## Calculated minimum optical phonon frequency, maximum zone-centre phonon frequency without LO shift and volume per atom of crystals that contain calcium

For 13 crystals that contain calcium, minimum optical phonon frequency, maximum zone-centre phonon frequency without LO shift and volume per atom were calculated with UPET at the PET-MAD-S 1.6 level, and the results are collected below.

```
crystal           min. optical phonon at Γ (cm⁻¹)  max. phonon at Γ, no LO shift (cm⁻¹)  volume per atom (Å³)
CaBeS4 (P2_1/c)                              -252                                459.91                 18.67
Ca4NbBiS8 (C2/m)                             -182                                381.58                 25.30
Ca2Sn5Pb (Pmmm)                               -29                                175.86                 27.15
Ca6As3P (R-3m)                                 47                                269.10                 31.79
CaSbCl (Fmmm)                                  51                                257.65                 27.26
Ca2AuC (Cmcm)                                  54                                436.72                 20.87
Ca4AsPI2 (C2/m)                                57                                258.60                 30.42
BaCaSi4 (C222_1)                               70                                417.15                 23.31
BaCa2F6 (P-3m1)                                78                                384.46                 15.55
CaCdF4 (Pmmn)                                  95                                396.19                 13.22
Ca2SeS (P-6m2)                                107                                230.41                 30.08
CaLiGa2 (F-43m)                               121                                292.37                 18.89
CaMgH4 (P4/mmm)                               164                               1211.06                 10.68
```

In general, the maximum zone-centre phonon frequency without LO shift is lower where the volume per atom is larger, with some exceptions. The trend does not hold for Ca6As3P and Ca2Sn5Pb. Although Ca6As3P has the larger volume per atom (31.79 Å³ against 27.15 Å³), its maximum zone-centre phonon frequency without LO shift is higher: 269.10 cm⁻¹ against 175.86 cm⁻¹. Ranked by maximum zone-centre phonon frequency without LO shift, CaMgH4 stands at the top with 1211.06 cm⁻¹ and Ca2Sn5Pb at the bottom with 175.86 cm⁻¹. Negative values in the phonon frequency table are imaginary frequencies written with a minus sign. A structure with such a frequency is not stable in this form.